## Crystals of space group P-3m1 compared by band gaps

The following values of the band gaps refer to 10 crystals of space group P-3m1 and were obtained from r2SCAN calculations performed with GPAW. All structures used here were previously relaxed with PBEsol. The mean atomic mass is included for reference. It is derived from the composition, not calculated.

```
crystal     mean atomic mass (u)  band gap (eV)
KTlI2                      124.3           3.34
KTlBr2                     100.8           3.63
HfTaC2                      95.9           0.00
K2AgI3                      94.5           3.13
In3Ni2                      92.4           0.00
NiMo2                       83.5           0.00
HfNbP2                      83.3           0.00
KTlCl2                      78.6           4.10
GaIn2Cu3O6                  48.8           0.69
AlGa2InO6                   37.7           2.84
```

For KTlCl2 4.10 eV, KTlBr2 3.63 eV, KTlI2 3.34 eV, which differ only by one element moving down a group of the periodic table, the band gap is smaller at each successive step. Comparing the mean atomic mass with the band gap across the table reveals no evident trend. For HfTaC2 and K2AgI3 the mean atomic mass is nearly identical (95.9 u and 94.5 u), while the band gap differs noticeably (0.00 eV and 3.13 eV). Separating the 4 crystals that contain potassium from the others gives mean band gap values of 3.55 eV and 0.59 eV respectively.